**Table of transverse speed of sound, density, mean nearest-neighbour distance and formation energy for crystals of three elements**

For 10 crystals of three elements I calculated the transverse speed of sound, density, mean nearest-neighbour distance and formation energy with rev-vdW-DF2, using VASP. The results are in the table below.

```
crystal,structure,transverse speed of sound (km/s),density (g/cm³),mean nearest-neighbour distance (Å),formation energy (eV/atom)
HfPtSi,half-Heusler,2.36,11.91,2.63,-0.992
CoRu2Sn,Heusler,2.52,10.87,2.66,0.167
Ge2SeS,R-3m,3.05,5.05,2.74,-0.293
Ge2SeS,P4/mmm,3.09,5.02,2.77,-0.283
HgGeSe,P3m1,0.97,7.59,2.78,-0.116
Ge3Te2Se,P3m1,2.14,5.88,2.80,-0.147
MgPb2S3,P-3m1,2.26,6.33,2.81,-0.940
Sb2TeSe2,C2/m,1.90,6.06,2.88,-0.234
Cd3Te2Se,P-3m1,1.78,7.03,2.95,-0.334
Pb2TeSe,P4/mmm,1.82,8.03,3.18,-0.452
```

- Transverse speed of sound ranges from 0.97 km/s for HgGeSe up to 3.09 km/s for Ge2SeS (P4/mmm).
- Sorting by mean nearest-neighbour distance puts the crystals roughly, but not exactly, in order of falling transverse speed of sound.
- One exception is Ge2SeS (P4/mmm): its mean nearest-neighbour distance is larger than that of HfPtSi (2.77 Å against 2.63 Å), yet its transverse speed of sound is higher (3.09 km/s against 2.36 km/s).
- Averaged over the 3 crystals that contain sulfur, the transverse speed of sound is 2.80 km/s, against 1.93 km/s for the rest.